**Table of Poisson's ratio, Young's modulus and volume per atom for crystals that contain tungsten**

This table collects calculated Poisson's ratio, Young's modulus and volume per atom for 14 crystals that contain tungsten. All values come from PET-OMat-S calculations carried out in UPET.

| crystal | Poisson's ratio | Young's modulus (GPa) | volume per atom (Å³) |
|---|---|---|---|
| Ta3Nb3W2 (Pmmm) | 0.4243 | 91.89 | 17.6 |
| Ti2TaW5 (I4/mmm) | 0.3982 | 135.84 | 16.3 |
| Co3W3Si2GeSn (Pm) | 0.3720 | 141.40 | 14.8 |
| NiW2 (I4/mmm) | 0.3936 | 160.83 | 14.6 |
| WSiGe (Fdd2) | 0.3207 | 200.53 | 14.5 |
| HfWB (P3m1) | 0.3193 | 201.94 | 14.8 |
| WSi (WC type) | 0.3389 | 207.18 | 14.9 |
| HfWO4 (Pc) | 0.2955 | 219.54 | 11.9 |
| WMoSiC (Pmm2) | 0.3214 | 258.94 | 13.1 |
| Co4WMo (F-43m) | 0.2582 | 311.11 | 12.0 |
| Ta2OsW (Heusler) | 0.2952 | 327.02 | 16.6 |
| NbW2Si6 (C222) | 0.2277 | 328.93 | 14.0 |
| W4Mo3 (Fmmm) | 0.2939 | 339.15 | 16.0 |
| VWC (Pna2_1) | 0.2906 | 351.17 | 11.8 |

At one end of the range stands Ta3Nb3W2, with a Poisson's ratio of 0.4243. At the other stands NbW2Si6, with 0.2277. Crystals with a higher Young's modulus tend to have a lower Poisson's ratio, although the relation is not strict. Compared with WSiGe, WSi has the higher Young's modulus (207.18 GPa against 200.53 GPa) and yet the higher Poisson's ratio (0.3389 against 0.3207).